## A table of lattice parameter b, band gap and density for crystals of space group Pm that contain sulfur

Using VASP 6.6.1 with optB86b-vdW, we calculated the lattice parameter b, band gap and density of 11 crystals of space group Pm that contain sulfur. The results are tabulated here.

```
crystal      b (Å)  band gap (eV)  density (g/cm³)
Zn3PbTeSe2S   4.04          1.170             5.60
LiAuH2S2      4.25          0.735             4.65
Zn3GeTeSe2S   4.01          0.716             5.13
ZrTiS6        3.51          0.602             3.51
Ge4TeSeSO     3.72          0.598             5.04
ZrPtSe2S2     3.68          0.495             6.49
PtSnSe2S2     3.73          0.448             6.73
Sn4TeSeS2     4.16          0.429             5.67
Pb4TeSeS2     4.33          0.403             7.69
TiPtSe2S2     3.55          0.340             6.35
Zn3HgTeSe2S   4.11          0.000             5.89
```

We find the smallest lattice parameter b for ZrTiS6, 3.51 Å, and the largest for Pb4TeSeS2, 4.33 Å. In this set, lattice parameter b and density appear unrelated. Despite similar lattice parameters b, 3.72 Å for Ge4TeSeSO and 3.73 Å for PtSnSe2S2, their densities differ clearly: 5.04 g/cm³ against 6.73 g/cm³. The 3 crystals that contain platinum have a mean lattice parameter b of 3.65 Å, the others 4.02 Å.